Listed below are the surface energy and mean nearest-neighbour distance of 7 films with (0001) faces. All values were calculated with MACE-MPA-0+D3(BJ) in MACE.

\begin{tabular}{lrrrr}
\hline
crystal & crystal structure & film & surface energy (J/m²) & mean nearest-neighbour distance (Å) \\
\hline
LiNbO3(0001) & R-3 & 9.5 Å & 0.7 & 1.93 \\
YbMg2Sb2(0001) & P-3m1 & 14.8 Å & 0.8 & 2.86 \\
Gd2O3(0001) & P-3m1 & 17.5 Å & 1.2 & 2.31 \\
Ga2O3(0001) & R-3c & 6.7 Å & 1.3 & 1.87 \\
Ge3N4(0001) & P6\_3/m & 4.7 Å & 2.0 & 1.80 \\
SiO2(0001) & P3\_221 & 9.1 Å & 2.4 & 1.60 \\
Si3N4(0001) & P6\_3/m & 5.8 Å & 3.0 & 1.67 \\
\hline
\end{tabular}

Crystals with a larger mean nearest-neighbour distance tend to have a lower surface energy. Compared with LiNbO3(0001), YbMg2Sb2(0001) has the larger mean nearest-neighbour distance (2.86 Å against 1.93 Å), yet its surface energy is higher, at 0.8 J/m² against 0.7 J/m². Si3N4(0001) has the highest surface energy in the table (3.0 J/m²), and LiNbO3(0001) has the lowest surface energy (0.7 J/m²).